### Crystals of space group P4/mmm that contain platinum: Fermi velocity, density and volume per atom

This exercise uses 11 crystals of space group P4/mmm that contain platinum. Their Fermi velocity, density and volume per atom come from calculations with LDA in SIESTA 5.4.2.

| crystal | mean Fermi velocity (×10⁵ m/s) | density (g/cm³) | volume per atom (Å³) |
|---|---|---|---|
| PtW | 4.9 | 21.2 | 14.81 |
| TaPt | 6.5 | 20.1 | 15.51 |
| Pt3Ru | 3.7 | 19.9 | 14.32 |
| NiPt | 2.9 | 16.9 | 12.47 |
| TaAlPt2 | 4.7 | 16.9 | 14.72 |
| CuPt | 4.2 | 16.6 | 12.94 |
| NiPt2Sn | 2.4 | 16.0 | 14.69 |
| ZnCdPt2 | 11.0 | 15.8 | 14.90 |
| VPt | 4.8 | 15.1 | 13.50 |
| AlCuPt2 | 6.1 | 15.0 | 13.31 |
| Ga2Pt | 7.2 | 10.7 | 17.38 |

Sort the crystals by Fermi velocity. The volume per atom then mostly grows as well. So a higher Fermi velocity tends to mean a larger volume per atom. CuPt has a higher Fermi velocity than NiPt2Sn (4.2 ×10⁵ m/s against 2.4 ×10⁵ m/s). Yet its volume per atom is smaller: 12.94 Å³ against 14.69 Å³. Likewise, AlCuPt2 does not follow the trend when set beside TaAlPt2. It has a higher Fermi velocity (6.1 ×10⁵ m/s against 4.7 ×10⁵ m/s). Yet its volume per atom is smaller (13.31 Å³ against 14.72 Å³). The Fermi velocity ranges from 2.4 ×10⁵ m/s for NiPt2Sn to 11.0 ×10⁵ m/s for ZnCdPt2.